The formation energy and band gap of crystals of four elements

Calculations with r2SCAN in VASP give the formation energy and band gap of the 7 crystals of four elements listed below.

```
crystal	structure	formation energy (eV/atom)	band gap (eV)
Ge2Sb2Te3Se2	Cm	-0.084	0.0
Mg3Zn3Cd2Te8	Cmm2	-0.739	2.0
ZnCd2Se2S	I-4m2	-0.787	1.3
ScAl2InSe6	Cm	-1.094	1.3
AgHgAsTe3	Cc	-0.081	1.0
VCoNiSi3	R3m	-0.430	0.0
GaH3NF3	Aem2	-1.720	6.3
```

The highest formation energy belongs to AgHgAsTe3 (-0.081 eV/atom), the lowest formation energy to GaH3NF3 (-1.720 eV/atom). There is a tendency for the band gap to be smaller in crystals whose formation energy is higher. The tendency does not hold for Mg3Zn3Cd2Te8 and ScAl2InSe6. The formation energy of Mg3Zn3Cd2Te8 is higher (-0.739 eV/atom against -1.094 eV/atom), but its band gap is larger (2.0 eV against 1.3 eV). Among the 3 crystals that contain tellurium, the mean formation energy is -0.301 eV/atom. The other crystals give a mean of -1.008 eV/atom.